For 6 crystals of space group P4/nmm, the formation energy and maximum atomic spin moment given here were computed at the LDA level using GPAW. Of the quantities listed, the mean atomic mass is the one determined by the formula and not by the calculations.

```
crystal  mean atomic mass (u)  formation energy (eV/atom)  max. spin moment of an atom (μB)
CoWAs                   105.9                      0.0393                               0.2
MnCoAs                   62.9                     −0.1931                               2.6
CoRuAs                   78.3                     −0.1147                               0.4
CrCoAs                   62.0                     −0.1500                               1.7
TiBrCl                   54.4                     −1.2167                               1.4
MnGaSn                   81.1                     −0.0181                               1.6
```

A higher mean atomic mass usually goes with a higher formation energy in this table. A case that does not fit is the comparison of MnCoAs (mean atomic mass 62.9 u, formation energy −0.1931 eV/atom) with CrCoAs (mean atomic mass 62.0 u, formation energy −0.1500 eV/atom), where the higher mean atomic mass is accompanied by a lower formation energy. The formation energies range from −1.2167 eV/atom for TiBrCl to 0.0393 eV/atom for CoWAs.